Calculations with PBE in VASP give the minimum direct gap, volume per atom, density and formation energy of the 13 crystals of space group Pm shown in the table.

| crystal | minimum direct gap (eV) | volume per atom (Å³) | density (g/cm³) | formation energy (eV/atom) |
|---|---|---|---|---|
| GaAlN2 | 2.7 | 11.193 | 4.625 | −0.9329 |
| HfSi5N8 | 3.0 | 11.625 | 4.397 | −1.0558 |
| HfSiC2 | 0.6 | 12.441 | 7.695 | −0.1786 |
| Y4Ga3BN8 | 0.6 | 14.877 | 4.797 | −0.7929 |
| ZnCdGe2O4 | 0.9 | 15.534 | 5.172 | −1.0775 |
| MgZnGe2O4 | 2.4 | 16.423 | 3.778 | −1.5267 |
| La2YAlO6 | 3.5 | 17.229 | 4.720 | −3.3013 |
| Zn3GeTeSe2S | 1.3 | 24.496 | 4.969 | −0.4623 |
| Cd2Pb2Se3S | 0.6 | 25.999 | 7.251 | −0.5120 |
| Mg2ZnCdSe4 | 1.5 | 26.767 | 4.205 | −0.9487 |
| ZnSn5Se5S | 1.0 | 29.361 | 5.118 | −0.4282 |
| Zn7HgTe7Se | 0.4 | 29.620 | 5.713 | −0.4271 |
| Mg3PbTe2Se2 | 1.8 | 33.135 | 4.343 | −0.8406 |

The highest density, 7.695 g/cm³, belongs to HfSiC2, the lowest, 3.778 g/cm³, to MgZnGe2O4. The density broadly runs against the minimum direct gap: crystals whose minimum direct gap is larger mostly have a lower density. The tendency does not hold for La2YAlO6 and Mg2ZnCdSe4: the minimum direct gap of La2YAlO6 is larger (3.5 eV against 1.5 eV), while its density is higher (4.720 g/cm³ against 4.205 g/cm³).